Mean nearest-neighbour distance and surface energy for a set of films with (110) faces

The table below lists the mean nearest-neighbour distance and surface energy of 15 films with (110) faces, all calculated with Stillinger-Weber in LAMMPS.

```
crystal       crystal structure    film  mean nearest-neighbour distance (Å)  surface energy (J/m²)
GaN(110)            zinc blende   9.6 Å                                1.954                   2.42
ZnS(110)            zinc blende   5.7 Å                                2.339                   1.19
Zn2CdS3(110)             Cmc2_1   5.8 Å                                2.377                   1.06
CdZnS2(110)               I-42d   7.9 Å                                2.396                   1.03
ZnSe(110)           zinc blende  17.9 Å                                2.455                   0.95
CdS(110)            zinc blende  18.5 Å                                2.526                   0.92
HgS(110)            zinc blende   6.2 Å                                2.537                   0.66
Cd3SeS2(110)             Cmc2_1  12.6 Å                                2.544                   0.86
Cd2SeS(110)               I-42d   8.4 Å                                2.552                   0.85
CdSe(110)           zinc blende  10.9 Å                                2.620                   0.78
HgSe(110)           zinc blende  13.1 Å                                2.634                   0.53
ZnTe(110)           zinc blende  17.1 Å                                2.642                   0.72
HgZnTe2(110)              I-42d   8.9 Å                                2.684                   0.56
HgTe(110)           zinc blende  11.5 Å                                2.797                   0.42
CdTe(110)           zinc blende   7.0 Å                                2.817                   0.55
```

Of the crystals listed, GaN(110) has the highest surface energy, 2.42 J/m², and HgTe(110) the lowest, 0.42 J/m². As a rule, though not always, a crystal with a larger mean nearest-neighbour distance has a lower surface energy.

The trend does not hold for Cd2SeS(110) and HgS(110). With 2.552 Å, Cd2SeS(110) has the larger mean nearest-neighbour distance (against 2.537 Å for HgS(110)), but its surface energy is higher: 0.85 J/m² against 0.66 J/m². The mean surface energy is 0.54 J/m² for the 4 crystals that contain mercury and 1.03 J/m² for all other crystals in the table.